None of the numbers in this table were measured. They are the densities of states near the Fermi level of 7 crystals that contain niobium, computed with PBEsol in GPAW with local orbitals. One column is different in kind: the mean atomic mass is simply worked out from the formula of each crystal.

```
crystal	structure	DOS within 0.2 eV of the Fermi level (states/eV per atom)	mean atomic mass (u)
NbSiAs	P4/nmm	0.192	65
Li2TaNbSe6	P4/m	0.266	76
NbAu3Te2S2	Cmm2	0.285	125
Li2NbBiSe6	P4/m	0.312	79
NbCoO4	Cmmm	0.384	36
NbGe2	P6_222	0.430	79
NbGeSnC	P3m1	0.646	74
```

No crystal here exceeds NbGeSnC in density of states near the Fermi level, which reaches 0.646 states/eV per atom, and none falls below NbSiAs, at 0.192 states/eV per atom. In this table, the mean atomic mass and the density of states near the Fermi level show no clear relation to each other.